Computed mean nearest-neighbour distance, density of states near the Fermi level and Fermi velocity for a set of crystals that contain gold

Here we compare 8 crystals that contain gold in terms of their mean nearest-neighbour distance, density of states near the Fermi level and Fermi velocity. The values were computed with PBE+D3(BJ), using GPAW.

```
crystal  structure  mean nearest-neighbour distance (Å)  DOS within 0.2 eV of the Fermi level (states/eV per atom)  mean Fermi velocity (×10⁵ m/s)
AuSe          C2/m                                2.494                                                       0.19                            5.17
AlAuPBr        R3m                                2.551                                                       0.27                            4.37
Li3Au        Fm-3m                                2.653                                                       0.33                            7.20
GaAuSe2       P3m1                                2.617                                                       0.37                            2.62
AuBr     rock salt                                2.853                                                       0.40                            4.55
LuAu     CsCl type                                3.024                                                       0.48                            7.26
AlAuNCl        R3m                                2.090                                                       0.51                            2.04
AuSe     NiAs type                                2.766                                                       0.65                            5.30
```

Crystals with a larger mean nearest-neighbour distance mostly show a higher Fermi velocity too, even if a few do not follow this pattern. One exception is GaAuSe2: its mean nearest-neighbour distance of 2.617 Å is larger than that of AuSe (C2/m) (2.494 Å), but its Fermi velocity, 2.62 ×10⁵ m/s, is lower than the 5.17 ×10⁵ m/s of AuSe (C2/m).

The pair of AuBr and Li3Au also runs against the trend. The mean nearest-neighbour distance of AuBr is larger, at 2.853 Å compared with 2.653 Å for Li3Au, but its Fermi velocity of 4.55 ×10⁵ m/s is lower than the 7.20 ×10⁵ m/s found for Li3Au. Of the crystals in the table, LuAu has the largest mean nearest-neighbour distance, at 3.024 Å, and AlAuNCl the smallest, at 2.090 Å. Compare Li3Au and GaAuSe2: the mean nearest-neighbour distance is 2.653 Å and 2.617 Å, nearly identical, whereas the Fermi velocity is 7.20 ×10⁵ m/s and 2.62 ×10⁵ m/s.